**Data on band gap, mean nearest-neighbour distance and surface energy for films that contain zinc**

The table below holds the band gap, mean nearest-neighbour distance and surface energy of 14 films that contain zinc, obtained from r2SCAN calculations performed in the unnamed code.

```
crystal            crystal structure    film  band gap (eV)  mean nearest-neighbour distance (Å)  surface energy (J/m²)
Zn2BeSe2S(11-20)                P3m1   9.5 Å           2.81                                2.253                    0.3
ZnCdSe2(11-20)                  P3m1  10.3 Å           2.03                                2.473                    0.3
Zn3Hg2S5(11-20)                  R3m   5.9 Å           2.14                                2.332                    0.4
ZnInAsTe(11-20)                  R3m   4.3 Å           1.99                                2.494                    0.4
ZnBeTe2(110)                   I-42d  10.3 Å           2.18                                2.466                    0.4
Zn4TeSe2S(100)                 I-42m   5.7 Å           2.54                                2.453                    0.4
Zn2BeTeSe2(11-20)               P3m1   6.0 Å           2.24                                2.324                    0.4
Sr2ZnBiP(010)                 P2_1/m   6.7 Å           0.98                                2.666                    0.8
ZnAlPS(11-20)                    R3m   5.7 Å           1.49                                2.281                    0.8
MgZn4O5(110)                  I4/mmm   8.5 Å           1.70                                2.112                    0.9
Zn2AuPd(110)                 Heusler   8.8 Å           0.00                                2.617                    1.1
Y2ZnPt(110)                   P4/mmm  10.1 Å           0.00                                2.907                    1.2
Lu4Zn2CuIr(10-10)               R-3m   4.1 Å           0.00                                2.726                    1.4
Mg5Zn2O7(001)                   C2/m  13.2 Å           2.55                                2.042                    1.6
```

In most cases, the mean nearest-neighbour distance is smaller where the band gap is larger. Zn4TeSe2S(100) departs from this trend: its band gap of 2.54 eV exceeds the 1.70 eV of MgZn4O5(110), yet its mean nearest-neighbour distance of 2.453 Å is larger than the 2.112 Å of MgZn4O5(110). A further exception is ZnBeTe2(110): its band gap is larger than that of ZnAlPS(11-20) (2.18 eV against 1.49 eV), yet its mean nearest-neighbour distance is larger (2.466 Å against 2.281 Å).